# Minimum direct gaps in crystals of space group P3m1, calculated values

The table holds 7 crystals of space group P3m1. It lists their minimum direct gaps. VASP was used to compute these with HSEsol. The geometry of each crystal was first relaxed with PBEsol. Unlike the other values, the mean atomic mass is not computed. It comes from the formula alone.

```
crystal      minimum direct gap (eV)  mean atomic mass (u)
Al2InSbAs2                      1.02                  73.4
MgZn2Pb3Te6                     1.19                 128.5
Al3SbP2                         1.44                  44.1
ZnSiN2                          2.01                  30.4
InBiS2                          2.16                  97.0
Zn6Se5S                         2.45                  68.3
LuCuS2                          3.11                  75.7
```

The minimum direct gap does not follow the mean atomic mass in any clear way here. The largest minimum direct gap belongs to LuCuS2, with 3.11 eV. The smallest belongs to Al2InSbAs2, with 1.02 eV.